We take 11 crystals that contain phosphorus and compare their mean nearest-neighbour distance and effective hole mass, calculated with r2SCAN using VASP 6.6.1.

```
crystal               mean nearest-neighbour distance (Å)  hole mass (mₑ)
K3PCl6 (Fm-3m)                                      2.726             1.5
TaRuP (half-Heusler)                                2.523             0.6
Al4PN3 (Pm-3m)                                      2.178             0.4
Al2GaP2N (Imm2)                                     2.167             0.3
AlGa2BP2N2 (Pm)                                     1.863             0.3
Al2GaP2N (P3m1)                                     2.137             0.3
Al2AsP (R3m)                                        2.392             0.3
AlInP2 (R3m)                                        2.410             0.3
Al2Ga3In2BP8 (Pm)                                   2.295             0.3
AlGa3SbP3 (Pmm2)                                    2.414             0.2
Ga4As3P (Cm)                                        2.410             0.2
```

Sorting by mean nearest-neighbour distance does not put the effective hole mass in any recognisable order. Looking at mean nearest-neighbour distance, the range runs from 1.863 Å for AlGa2BP2N2 up to 2.726 Å for K3PCl6.